Computed band gap and effective hole mass for crystals that contain hafnium

The following 9 crystals that contain hafnium are shown with band gap and effective hole mass. The calculations used PBEsol and were run in FLEUR MaX-R8.1. The structures were not relaxed with the method used here. They were relaxed with PBE first. The mean atomic mass was not calculated with the other values. It is taken from the formula.

```
crystal                band gap (eV)  hole mass (mₑ)  mean atomic mass (u)
HfTiO4 (I-4m2)                 2.199             2.4                  48.4
HfO2 (rutile)                  3.800             2.3                  70.2
HfGeO4 (P-42_1m)               2.230             1.9                  52.5
HfSiC2 (P6_3mc)                0.977             1.4                  57.6
La2ZrHfO7 (Imma)               3.982             0.8                  60.0
HfO2 (fluorite)                3.640             0.7                  70.2
HfNiSi (half-Heusler)          0.704             0.7                  88.4
HfPtSi (half-Heusler)          1.256             0.4                 133.9
HfPtGe (half-Heusler)          1.060             0.3                 148.7
```

Crystals with a higher mean atomic mass mostly have a smaller effective hole mass. An exception is HfO2 (rutile). It has a higher mean atomic mass than HfSiC2 (70.2 u and 57.6 u), yet a larger effective hole mass (2.3 mₑ and 1.4 mₑ). Of these crystals, 5 contain oxygen. Their mean effective hole mass is 1.6 mₑ, against 0.7 mₑ for the others.